The table below lists 12 films with (010) faces that contain germanium together with their mean nearest-neighbour distance, work function and density of states near the Fermi level, all of which were calculated with PBEsol in the unnamed code.

\begin{tabular}{lrrrrr}
\hline
crystal & crystal structure & film & mean nearest-neighbour distance (Å) & work function (eV) & DOS within 0.2 eV of the Fermi level (states/eV per atom) \\
\hline
Ge7C(010) & Cm & 5.7 Å & 2.2238 & 4.811 & 0.29 \\
Ni8PtSi2Ge(010) & – & 10 Å, Pt at the surface & 2.3084 & 4.996 & 0.74 \\
NiPtGe(010) & Pmmn & 11.0 Å & 2.3743 & 5.012 & 0.61 \\
NiPtGe2(010) & P2\_1/c & 8.9 Å & 2.3945 & 4.761 & 0.41 \\
Pd2SiGe(010) & Pmc2\_1 & 6.2 Å & 2.4296 & 4.358 & 0.46 \\
PtGe(010) & – & 7 Å, Pt at the surface & 2.4599 & 4.792 & 0.42 \\
Cu2GeTe3(010) & Imm2 & 12.6 Å & 2.5088 & 4.597 & 0.18 \\
TiSiGe(010) & – & 9 Å, Ge at the surface & 2.5393 & 3.865 & 0.86 \\
W3Si5Ge(010) & Fmm2 & 20.5 Å & 2.5583 & 4.414 & 0.37 \\
LaPt2SiGe(010) & Pmm2 & 6.5 Å & 2.5742 & 4.074 & 0.67 \\
NbW2SiGe5(010) & Cm & 9.3 Å & 2.5929 & 4.344 & 0.70 \\
ZrPtGe2(010) & – & 7 Å, Zr at the surface & 2.6128 & 4.055 & 0.79 \\
\hline
\end{tabular}

The table suggests that the work function runs against the mean nearest-neighbour distance, so that a larger mean nearest-neighbour distance generally goes along with a smaller work function. Compare NbW2SiGe5(010) with TiSiGe(010): NbW2SiGe5(010) has the larger mean nearest-neighbour distance, 2.5929 Å against 2.5393 Å, while its work function of 4.344 eV is larger than the 3.865 eV of TiSiGe(010).

Averaged over the 3 crystals that contain nickel, the work function comes to 4.923 eV. The remaining crystals give a mean of 4.368 eV. Of all the crystals in the table, NiPtGe(010) has the largest work function, at 5.012 eV, whereas TiSiGe(010) has the smallest work function, at 3.865 eV.